### Table of effective electron mass, band gap and ionisation energy for sheets that contain tellurium

Calculated effective electron mass, band gap and ionisation energy are given for 6 sheets that contain tellurium. The calculations used r2SCAN and were run in VASP 6.6.1. Structures were taken from a prior relaxation with r2SCAN+D3(BJ).

| crystal | form | electron mass (mₑ) | band gap (eV) | ionisation energy (eV) |
|---|---|---|---|---|
| AsPTe3 | 3 layers | 0.1 | 0.4 | 4.572 |
| BiSbTe2Se | 3 layers | 0.1 | 0.6 | 5.019 |
| Bi2Te2Se | 2 layers | 0.1 | 0.8 | 5.370 |
| Bi2Te2S | 2 layers | 0.1 | 0.9 | 5.415 |
| WMoTeSe3 | 2 layers | 0.5 | 1.1 | 4.718 |
| Mo2TeSe2S | 2 layers | 0.6 | 1.3 | 5.472 |

The band gap and the effective electron mass broadly rise together: a larger band gap usually comes with a larger effective electron mass. The largest band gap in the table belongs to Mo2TeSe2S (1.3 eV), the smallest to AsPTe3 (0.4 eV).